# Computed density, minimum direct gap and mean nearest-neighbour distance of crystals that contain titanium

For 10 crystals that contain titanium, the density, minimum direct gap and mean nearest-neighbour distance given below were computed with the unnamed code at the r2SCAN+SOC level. Unlike the other columns, the mean atomic mass is determined by the formula alone and not by the calculations.

```
crystal            density (g/cm³)  mean atomic mass (u)  minimum direct gap (eV)  mean nearest-neighbour distance (Å)
SrTiO3 (R-3)                 4.608                    37                     4.14                               1.9995
TiO2 (P4_2/nmc)              4.494                    27                     2.97                               1.8844
BaTiO3 (P4mm)                5.966                    47                     2.67                               2.0845
TiSi2O6 (C222)               2.371                    22                     4.76                               1.6350
BaTiO3 (R-3)                 5.383                    47                     4.02                               2.0474
TiAl2Ru (F-43m)              5.887                    51                     0.61                               2.6489
BaCaTi2O6 (Fm-3m)            5.056                    37                     2.23                               2.1268
MgTiO3 (R-3)                 3.900                    24                     4.07                               1.9004
Hf3TiO8 (I-42m)              9.042                    59                     4.02                               1.9717
TiSnPb2O6 (Fm-3m)            8.751                    68                     2.81                               2.1417
```

In general, the density is higher where the mean atomic mass is higher, although the relation is not strict. A counterexample is given by TiAl2Ru and BaTiO3 (P4mm). With a mean atomic mass of 51 u, TiAl2Ru exceeds BaTiO3 (P4mm) (47 u) in this respect, but its density, 5.887 g/cm³, is lower than the 5.966 g/cm³ found for BaTiO3 (P4mm). For a crystal, the density follows from dividing the mean atomic mass by the volume per atom. A factor of 1.6605 converts the result from u per Å³ to g/cm³. The density ranges from 2.371 g/cm³ for TiSi2O6 to 9.042 g/cm³ for Hf3TiO8.